Using LAMMPS 22 Jul 2025 with rigid-ion Morse, the lattice parameter c and Poisson's ratio were calculated for 7 crystals of space group C222, and the results are gathered in the table.

```
crystal     c (Å)  Poisson's ratio
Zr2GeO6    6.7483             0.46
Ti2GeO6    6.1848             0.41
Zr3TiO8    5.6944             0.34
Zr2TiSnO8  5.6663             0.33
ZrGe2SnO8  5.4591             0.33
ZrTi3O8    5.4260             0.36
Ti3SnO8    5.3899             0.32
```

- Broadly, crystals with a larger lattice parameter c also tend to have a higher Poisson's ratio.
- Still, there are departures from the trend, such as Zr2TiSnO8 and ZrTi3O8. Here Zr2TiSnO8 has the larger lattice parameter c, at 5.6663 Å against 5.4260 Å, while its Poisson's ratio is lower, at 0.33 against 0.36.
- Taken as a group, the 3 crystals that contain tin show a mean Poisson's ratio of 0.33. For the remaining crystals the mean is 0.39.